**Maximum zone-centre phonon frequency without LO shift, lattice parameter b and formation energy of crystals of space group Pm**

This page collects calculated values of maximum zone-centre phonon frequency without LO shift, lattice parameter b and formation energy for 8 crystals of space group Pm. All calculations were carried out in CP2K 2026.2 with PBE.

| crystal | max. phonon at Γ, no LO shift (cm⁻¹) | b (Å) | formation energy (eV/atom) |
|---|---|---|---|
| WSnO5 | 843.7 | 3.764 | −1.72 |
| HfTi3Si2Ge2 | 381.6 | 3.733 | −0.66 |
| Cd4Te2SeS | 243.5 | 4.495 | −0.53 |
| GaInTeS | 327.2 | 4.107 | −0.45 |
| Ni3PtSiGe3 | 383.4 | 3.531 | −0.36 |
| AlIn3As3P | 383.1 | 4.261 | −0.31 |
| In4SbAs2P | 282.1 | 4.426 | −0.20 |
| Ti2CoCu | 288.9 | 4.284 | −0.20 |

Of all entries, WSnO5 shows the highest maximum zone-centre phonon frequency without LO shift (843.7 cm⁻¹). At the other end stands Cd4Te2SeS, with 243.5 cm⁻¹. There is a general tendency for the lattice parameter b to decrease as the maximum zone-centre phonon frequency without LO shift increases, with some departures from it. The trend does not hold for WSnO5 and HfTi3Si2Ge2. Although the maximum zone-centre phonon frequency without LO shift of WSnO5 is higher (843.7 cm⁻¹ compared with 381.6 cm⁻¹), its lattice parameter b of 3.764 Å is larger than the 3.733 Å of HfTi3Si2Ge2. With maximum zone-centre phonon frequencies without LO shift of 383.4 cm⁻¹ and 383.1 cm⁻¹, Ni3PtSiGe3 and AlIn3As3P are nearly alike in this respect, but their lattice parameters b, 3.531 Å and 4.261 Å, are clearly apart.